Here are 10 crystals of space group I4/mmm. For each I give the elastic constant C13, volume per atom, elastic constant C44 and elastic constant C33 as I calculated them at the CHGNet 0.3.0 level with the chgnet package.

| crystal | C13 (GPa) | volume per atom (Å³) | C44 (GPa) | C33 (GPa) |
|---|---|---|---|---|
| Ba2Fe2Se2Cl2O | 41.7 | 22.9 | 16.7 | 69.7 |
| Bi2TeO2 | 54.0 | 21.0 | 1.6 | 86.3 |
| MnIn2F4 | 39.7 | 17.7 | 3.8 | 88.1 |
| Ge | 67.3 | 24.9 | 0.9 | 103.1 |
| Ba2TiO4 | 59.5 | 15.9 | 33.8 | 123.0 |
| Si | 48.2 | 21.5 | 28.6 | 125.5 |
| La2CoO4 | 66.4 | 14.6 | 22.6 | 154.3 |
| Ba2ZrO4 | 63.8 | 17.6 | 34.7 | 157.8 |
| Ba2HfO4 | 67.5 | 17.2 | 37.4 | 162.5 |
| ZrAu2 | 113.8 | 19.4 | 2.9 | 197.6 |

The elastic constant C13 ranges from 39.7 GPa for MnIn2F4 up to 113.8 GPa for ZrAu2. I see a general trend: a higher elastic constant C33 usually comes with a higher elastic constant C13. Si and Ge don't fit the trend. Although Si has the higher elastic constant C33 (125.5 GPa versus 103.1 GPa), its elastic constant C13 is lower: 48.2 GPa against 67.3 GPa. The elastic constant C13 goes up with each heavier member of the group: Ba2TiO4 59.5 GPa, Ba2ZrO4 63.8 GPa, Ba2HfO4 67.5 GPa.